Calculations with r2SCAN, carried out in the unnamed plane-wave code, provide the density of states near the Fermi level and surface energy of the 7 films with (110) faces listed below.

```
crystal,crystal structure,film,DOS within 0.2 eV of the Fermi level (states/eV per atom),surface energy (J/m²)
AlNi(110),CsCl type,12.1 Å,0.5,1.8
Ti4CO(110),I4_1md,9.9 Å,0.9,2.9
Ra(110),bcc,14.3 Å,1.1,0.3
ZrOs(110),CsCl type,13.9 Å,0.5,2.5
Ti2AlGa(110),Pmmm,4.6 Å,1.4,1.9
Sc2CN(110),P4/mmm,6.9 Å,0.5,1.4
TiCo2Hg(110),Heusler,8.6 Å,0.9,1.7
```

The highest surface energy in the table belongs to Ti4CO(110) (2.9 J/m²). The lowest belongs to Ra(110) (0.3 J/m²). Comparing surface energy with density of states near the Fermi level across the table does not reveal a consistent trend.